**Substitution energy and gap between filled and empty levels, computed for point defects in crystals that contain silicon**

Unnamed-code calculations with PBEsol supplied the substitution energy and gap between filled and empty levels of the 8 point defects in crystals that contain silicon tabulated below.

| crystal | crystal structure | defect | substitution energy (eV) | gap between filled and empty levels (eV) |
|---|---|---|---|---|
| MgSiO3 | R-3 | Ga-doped, cell of 40 atoms | 5.119 | 0.00 |
| SiO2 | P3_221 | Se-doped, cell of 27 atoms | 7.724 | 4.06 |
| Zn2SiO4 | I-42d | In-doped, cell of 42 atoms | 1.560 | 0.00 |
| SiC | zinc blende | Mg-doped, cell of 54 atoms | 4.424 | 0.00 |
| ZnSiP2 | I-42d | Ge-doped, cell of 32 atoms | 0.447 | 1.16 |
| Zr3SiGe2N8 | Imm2 | Bi-doped, cell of 28 atoms | 6.761 | 0.00 |
| Si | diamond | Mo-doped, cell of 54 atoms | 3.246 | 0.17 |
| Mg2Si | antifluorite | Sn-doped, cell of 48 atoms | -0.011 | 0.05 |

Sorting the table by gap between filled and empty levels does not bring the substitution energies into any clear order.

Defect energies are given for neutral defects, with atoms exchanged with the pure elements.